This table holds calculated band gaps for 13 crystals that contain yttrium. The calculations used PBE as implemented in Quantum ESPRESSO. Before these calculations, each structure was relaxed with PBEsol. Mean atomic mass: from the formula, not computed.

<table>
<tr><th>crystal</th><th>band gap (eV)</th><th>mean atomic mass (u)</th></tr>
<tr><td>YSc3GaN5 (R3m)</td><td>0.4</td><td>36.4</td></tr>
<tr><td>YSc3InN5 (R3m)</td><td>0.5</td><td>40.9</td></tr>
<tr><td>YIn3Si2 (P6/mmm)</td><td>0.0</td><td>81.6</td></tr>
<tr><td>YBiH2O4 (Pm)</td><td>2.7</td><td>45.5</td></tr>
<tr><td>YAlO3 (Pnma)</td><td>5.8</td><td>32.8</td></tr>
<tr><td>Y2InN3 (I4/mmm)</td><td>0.8</td><td>55.8</td></tr>
<tr><td>LuYGa2In4 (Pmm2)</td><td>0.0</td><td>107.8</td></tr>
<tr><td>YRu2Si2 (I4/mmm)</td><td>0.0</td><td>69.4</td></tr>
<tr><td>Y2Pt2BiSb (R3m)</td><td>0.0</td><td>149.8</td></tr>
<tr><td>YScAl2O6 (P-3m1)</td><td>4.0</td><td>28.4</td></tr>
<tr><td>Y3Al3In2N8 (Cm)</td><td>1.3</td><td>43.1</td></tr>
<tr><td>KYS2 (R-3m)</td><td>2.3</td><td>48.0</td></tr>
<tr><td>RbYSO (Pmm2)</td><td>1.5</td><td>55.6</td></tr>
</table>

The mean band gap is 3.5 eV among the 4 crystals that contain oxygen and 0.6 eV among the others. A higher mean atomic mass mostly goes with a smaller band gap in this table. KYS2 has a higher mean atomic mass than YSc3GaN5 (48.0 u against 36.4 u). Its band gap is nevertheless larger: 2.3 eV against 0.4 eV. Likewise, RbYSO has a higher mean atomic mass than YSc3InN5 (55.6 u, 40.9 u), and still its band gap of 1.5 eV is larger than the 0.5 eV found for YSc3InN5.